Data: electron affinity and mean nearest-neighbour distance of 20 films that contain oxygen, each value calculated in the unnamed plane-wave code with r2SCAN.

| crystal | crystal structure | film | electron affinity (eV) | mean nearest-neighbour distance (Å) |
|---|---|---|---|---|
| SrO2(100) | – | 10 Å, O at the surface | 1.294 | 1.8199 |
| MgTiO3(0001) | R-3 | 9.2 Å | 1.928 | 1.8863 |
| HfO2(101) | P4_2/nmc | 8.8 Å | 2.245 | 2.0592 |
| HfGeO4(101) | I4_1/a | 13.2 Å | 2.330 | 1.8174 |
| BaSrZn2S2O2(010) | Amm2 | 9.6 Å | 2.377 | 2.2004 |
| LiNbO3(0001) | R-3 | 14.2 Å | 2.568 | 1.9208 |
| LaZnPO(100) | P4/nmm | 10.0 Å | 2.740 | 2.3476 |
| MgVO3(110) | Cmcm | 9.3 Å | 3.113 | 1.7785 |
| ZrTiO4(100) | Pmn2_1 | 5.8 Å | 3.222 | 1.8417 |
| ZrO2(010) | Pca2_1 | 15.3 Å | 3.429 | 2.0692 |
| YNbO4(010) | C2/c | 10.9 Å | 3.459 | 1.9292 |
| Ca2SnO4(100) | Pbam | 8.6 Å | 3.668 | 2.1233 |
| CaSnO3(11-20) | R-3 | 8.3 Å | 3.811 | 2.0746 |
| TiO2(001) | Pnma | 18.1 Å | 3.820 | 1.8302 |
| Ga2O3(100) | Pbcn | 14.7 Å | 3.850 | 1.9115 |
| ZnCdO2(110) | P4/mmm | 4.6 Å | 4.324 | 2.1351 |
| TaVO5(010) | P2_1/m | 7.5 Å | 4.945 | 1.7594 |
| Cd2Ag3BiO6(010) | C2/m | 15.2 Å | 5.031 | 2.1079 |
| GeO2(001) | P4_12_12 | 7.2 Å | 5.480 | 1.7051 |
| CrIn2TeO8(010) | Cmmm | 3.4 Å | 6.104 | 1.9660 |

Highest value of electron affinity: CrIn2TeO8(010), 6.104 eV. Lowest value: SrO2(100), 1.294 eV. In this table, the mean nearest-neighbour distance and the electron affinity show no clear relation. The mean nearest-neighbour distance is almost equal for SrO2(100) and ZrTiO4(100), at 1.8199 Å and 1.8417 Å. Their electron affinity differs clearly: 1.294 eV against 3.222 eV.